The table lists the bulk modulus and minimum optical phonon frequency of 16 crystals of space group P-6m2. All values were calculated with MACE-MPA-0 in MACE.

| crystal | bulk modulus (GPa) | min. optical phonon at Γ (cm⁻¹) |
|---|---|---|
| VWN2 | 336 | 147.97 |
| NiPtIr6 | 326 | 72.13 |
| NiAgIr6 | 291 | 67.97 |
| ScTaCO | 258 | 76.33 |
| Co5Pd3 | 177 | 39.58 |
| Fe2CoPt | 167 | 61.83 |
| Cu6PtIr | 161 | 66.54 |
| Y2AlCoO6 | 158 | 79.34 |
| Y2MnCrO6 | 156 | 73.01 |
| Y2MnNiO6 | 140 | 95.74 |
| AlNi3Bi | 119 | 53.82 |
| Sc2ZnSiO6 | 109 | -103.60 |
| ScNbBr2N2 | 61 | 30.65 |
| InCuSn2 | 48 | 41.65 |
| CaMg4Sc | 36 | 81.14 |
| Li7Mg | 17 | 91.59 |

VWN2 has the highest minimum optical phonon frequency in the table, 147.97 cm⁻¹. The lowest minimum optical phonon frequency belongs to Sc2ZnSiO6, with -103.60 cm⁻¹. There is no clear connection between the bulk modulus and the minimum optical phonon frequency in these data. On average, the minimum optical phonon frequency is 21.13 cm⁻¹ for the crystals that contain scandium, of which there are 4. It is 74.26 cm⁻¹ for the rest.

Look at the signs in the table. A negative frequency here is really an imaginary one. An imaginary frequency means that the structure is not stable in this form.